Table of volume per atom, density, elastic constant C44 and Debye temperature for crystals of two elements

Data: volume per atom, density, elastic constant C44 and Debye temperature of 7 crystals of two elements, each value calculated in SevenNet with SevenNet-0.

\begin{tabular}{lrrrrr}
\hline
crystal & structure & volume per atom (Å³) & density (g/cm³) & C44 (GPa) & elastic Debye temperature (K) \\
\hline
SiSn3 & P-4m2 & 31.728 & 5.027 & 16.5 & 180.38 \\
Hf2P & P-62m & 18.032 & 11.909 & 67.0 & 267.39 \\
Zn3Al & P6\_3/mmc & 15.680 & 5.907 & 8.0 & 195.61 \\
CoSi2 & fluorite & 12.854 & 4.957 & 20.5 & 231.60 \\
TiO2 & I4\_1/amd & 11.740 & 3.766 & 41.4 & 532.96 \\
MoC & rock salt & 10.494 & 8.542 & 18.5 & 323.08 \\
TaB2 & P6/mmm & 9.258 & 12.111 & 68.2 & 450.61 \\
\hline
\end{tabular}

In most cases, a crystal whose Debye temperature is higher has a smaller volume per atom. An exception: Hf2P, with a higher Debye temperature than Zn3Al (267.39 K against 195.61 K), has a volume per atom of 18.032 Å³, which is larger than the 15.680 Å³ of Zn3Al.